Computed density of states near the Fermi level and formation energy of selected crystals that contain yttrium

This table reports calculated density of states near the Fermi level and formation energy for 14 crystals that contain yttrium. The calculations used PBE in VASP.

\begin{tabular}{lrrr}
\hline
crystal & structure & DOS within 0.2 eV of the Fermi level (states/eV per atom) & formation energy (eV/atom) \\
\hline
CsYMg8 & C2/m & 0.79 & 0.149 \\
YGa5 & P6/mmm & 0.52 & -0.174 \\
LaYRu4P4 & C2/m & 0.41 & -1.027 \\
YPbPSe & P4/mmm & 0.04 & -0.991 \\
NaY2ScS4 & C2/m & 0.35 & -1.880 \\
LaYRu4Sb4 & C2/m & 0.49 & -0.437 \\
Y2NiSnS6 & P-6m2 & 0.32 & -1.055 \\
Y2GaSn2Bi & Amm2 & 0.40 & -0.501 \\
YNb & Cm & 1.35 & 0.296 \\
Y2Sc2BN5 & I4/mmm & 0.05 & -1.152 \\
KYPt2Bi2 & Pmm2 & 0.30 & -0.488 \\
YAlNi4 & P-6m2 & 0.69 & -0.468 \\
Y4PSe3 & Pm-3m & 0.40 & -1.786 \\
YScV2O6 & P-3m1 & 0.32 & -2.857 \\
\hline
\end{tabular}

Crystals with a higher formation energy tend to have a higher density of states near the Fermi level. YPbPSe and NaY2ScS4 run counter to this trend. The formation energy is −0.991 eV/atom for YPbPSe and −1.880 eV/atom for NaY2ScS4, whereas the density of states near the Fermi level is 0.04 states/eV per atom and 0.35 states/eV per atom, so that the density of states near the Fermi level of YPbPSe is lower despite its higher formation energy.